This memo covers 12 point defects in crystals that contain silicon. Their maximum gap near the Fermi level, change in volume per atom and distance to the site's neighbours come from GFN1-xTB calculations run in tblite 0.8.0 and are given in the table that follows.

| crystal | crystal structure | defect | max. gap near the Fermi level (eV) | change in volume (%) | mean distance to neighbours (Å) |
|---|---|---|---|---|---|
| SiGe5 | Imm2 | 20% B | 0.2 | -3.0 | 2.2221 |
| Si | R-3m | C-doped, +1% biaxial strain in the (111) plane, cell of 32 atoms | 0.3 | -2.1 | 2.0532 |
| Si7SnC8 | R3m | 14.3% P | 0.9 | -1.7 | 1.8664 |
| Si4SnC5 | R3m | 6.25% P | 1.6 | -0.8 | 1.8922 |
| HfSi5C6 | Pm | N-doped, cell of 24 atoms | 1.1 | -0.5 | 1.9861 |
| Si6SnC7 | R3m | 4.76% N | 1.5 | -0.5 | 1.9516 |
| Si5SnC6 | P3m1 | N-doped, cell of 36 atoms | 1.8 | -0.5 | 1.9414 |
| Si3Ge5 | P3m1 | Bi-doped, cell of 72 atoms | 0.2 | 0.5 | 2.6860 |
| SiGe | zinc blende | 3.7% Ga | 0.3 | 0.5 | 2.5300 |
| Si3SnC4 | P3m1 | In-doped, cell of 32 atoms | 1.6 | 0.6 | 2.1716 |
| SiC7 | P-42m | As-doped, −1% biaxial strain in the (001) plane, cell of 32 atoms | 3.5 | 1.4 | 1.8126 |
| SiC | I-4m2 | 25% B, +0.5% biaxial strain in the (001) plane | 1.1 | 4.4 | 2.0120 |

The table shows an inverse tendency between distance to the site's neighbours and maximum gap near the Fermi level. A larger distance to the site's neighbours mostly comes with a smaller maximum gap near the Fermi level. When In-doped Si3SnC4 and Si7SnC8 with 14.3% P are compared, the tendency is reversed: In-doped Si3SnC4 has the larger distance to the site's neighbours, 2.1716 Å against 1.8664 Å, yet its maximum gap near the Fermi level is larger, 1.6 eV against 0.9 eV. The mean maximum gap near the Fermi level is 1.6 eV among the 8 crystals that contain carbon and 0.2 eV among those that do not.